Computed values of mean nearest-neighbour distance, band gap and density for crystals with the half-Heusler structure

For 12 crystals with the half-Heusler structure, the mean nearest-neighbour distance, band gap and density were calculated with r2SCAN, using VASP. The results are given in the table below. The mean atomic masses are obtained from the formulas, not from the calculations.

```
crystal  mean nearest-neighbour distance (Å)  mean atomic mass (u)  band gap (eV)  density (g/cm³)
YPtGe                                   2.78                   119            0.0             8.97
LiAlGe                                  2.58                    36            0.3             3.34
LiGaSi                                  2.54                    35            0.4             3.47
TiPtSi                                  2.54                    90            1.1             8.90
ZrTeO                                   2.76                    78            0.9             6.05
HfRuSi                                  2.60                   103            0.0             9.45
TiNiSb                                  2.56                    76            0.0             7.33
CeTeO                                   2.90                    95            0.8             6.26
NbCoGe                                  2.45                    75            1.3             8.19
DyNiSb                                  2.74                   114            0.0             8.97
AuSiAs                                  2.68                   100            0.0             8.38
KLiO                                    2.51                    21            2.9             2.11
```

The mean nearest-neighbour distance ranges from 2.45 Å for NbCoGe to 2.90 Å for CeTeO. On the whole, a larger mean nearest-neighbour distance goes together with a higher mean atomic mass in this table. The tendency does not hold for every pair. For ZrTeO, the mean nearest-neighbour distance is larger than for HfRuSi (2.76 Å and 2.60 Å), but the mean atomic mass is lower (78 u and 103 u).